Below are the density and volume per atom of 8 crystals of two elements. They were calculated, not measured. The method was PBE, and the program was VASP 6.6.1. The mean atomic mass is not a result of the calculations. It follows from the formula.

| crystal | mean atomic mass (u) | density (g/cm³) | volume per atom (Å³) |
|---|---|---|---|
| PtMo2 (P6/mmm) | 128.99 | 13.59 | 15.8 |
| Ag2Pt (antifluorite) | 136.94 | 11.06 | 20.6 |
| Mo3H (Cu3Au type) | 72.21 | 8.73 | 13.7 |
| ZrNb3 (Cu3Au type) | 92.49 | 7.86 | 19.6 |
| SmNb (rock salt) | 121.63 | 7.59 | 26.6 |
| NdSb (rock salt) | 133.00 | 6.74 | 32.8 |
| CdI2 (CdI2 type) | 122.07 | 4.98 | 40.7 |
| GeCl2 (P6/mmm) | 47.84 | 3.73 | 21.3 |

The volume per atom and the density tend to move in opposite directions. This holds for most entries. Compare NdSb with GeCl2. NdSb has the larger volume per atom of the two, 32.8 Å³ against 21.3 Å³. Its density is still higher, 6.74 g/cm³ against 3.73 g/cm³. This pair is an exception. NdSb is denser than GeCl2, although its atoms take up more room. The reason is atomic mass. The atoms of NdSb weigh 133.00 u on average. Those of GeCl2 weigh 47.84 u. The largest volume per atom in the table belongs to CdI2, with 40.7 Å³. The smallest belongs to Mo3H, with 13.7 Å³.

Known property of PBE: slightly too large volumes. Consequence: slightly too low densities.